For 12 point defects in crystals that contain phosphorus, the density of states near the Fermi level and distance to the site's neighbours were calculated with r2SCAN, using GPAW 26.7.0. The results are given in the table below.

| crystal | crystal structure | defect | DOS within 0.4 eV of the Fermi level (states/eV per atom) | mean distance to neighbours (Å) |
|---|---|---|---|---|
| Li2AgP | P6_3/mmc | 25% Cd | 0.19 | 2.928 |
| BaPtP | P2_13 | 25% Te | 0.42 | 2.743 |
| ZrRuP | P-62m | 16.7% As | 0.49 | 2.695 |
| LiFeP | P4/nmm | 25% Cu | 0.53 | 2.691 |
| Nb2PC | P6_3/mmc | 25% As | 0.33 | 2.680 |
| TaW2MoP4 | Pmm2 | 25% Nb | 0.41 | 2.510 |
| BaCuP | P6_3/mmc | Ge-doped, cell of 24 atoms | 0.22 | 2.486 |
| TaWMo2P4 | Amm2 | 25% S | 0.44 | 2.475 |
| LiCo6P4 | P-6m2 | 12.5% Te | 0.59 | 2.419 |
| TiCrP | P-62m | 11.1% As | 0.61 | 2.370 |
| TaWMoP3 | Amm2 | 16.7% C | 0.37 | 2.365 |
| Al3PN2 | P3m1 | 25% C | 0.12 | 1.944 |

The density of states near the Fermi level and the distance to the site's neighbours show no clear relation in this table. The distance to the site's neighbours ranges from 1.944 Å for Al3PN2 with 25% C to 2.928 Å for Li2AgP with 25% Cd.